Density and volume per atom computed for crystals of space group Cmmm

For 9 crystals of space group Cmmm, the density and volume per atom were calculated at the PET-OMAD-S+D3(BJ) level using UPET. The results are collected in the following table. The mean atomic mass column is derived from the formula of each crystal, not calculated.

```json
[
  {"crystal": "Mg7ZnO8", "density (g/cm³)": 4.105, "mean atomic mass (u)": 23, "volume per atom (Å³)": 9.2},
  {"crystal": "HfSnO4", "density (g/cm³)": 8.233, "mean atomic mass (u)": 60, "volume per atom (Å³)": 12.1},
  {"crystal": "YSc2GaN4", "density (g/cm³)": 5.623, "mean atomic mass (u)": 38, "volume per atom (Å³)": 11.2},
  {"crystal": "SnBr2F2", "density (g/cm³)": 3.947, "mean atomic mass (u)": 63, "volume per atom (Å³)": 26.6},
  {"crystal": "TiBr2F2", "density (g/cm³)": 3.508, "mean atomic mass (u)": 49, "volume per atom (Å³)": 23.3},
  {"crystal": "HfI2F2", "density (g/cm³)": 5.322, "mean atomic mass (u)": 94, "volume per atom (Å³)": 29.3},
  {"crystal": "HfSiO4", "density (g/cm³)": 7.501, "mean atomic mass (u)": 45, "volume per atom (Å³)": 10.0},
  {"crystal": "HfBr2F2", "density (g/cm³)": 4.634, "mean atomic mass (u)": 75, "volume per atom (Å³)": 27.0},
  {"crystal": "HfSn3O8", "density (g/cm³)": 7.587, "mean atomic mass (u)": 55, "volume per atom (Å³)": 12.1}
]
```

Crystals with a higher mean atomic mass tend to have a larger volume per atom as well. An exception: HfSnO4 has a higher mean atomic mass than TiBr2F2 (60 u and 49 u), but the volume per atom of HfSnO4, 12.1 Å³, is smaller than that of TiBr2F2, 23.3 Å³. Reading down the volume per atom column, the largest value is that of HfI2F2, 29.3 Å³, and the smallest value is that of Mg7ZnO8, 9.2 Å³.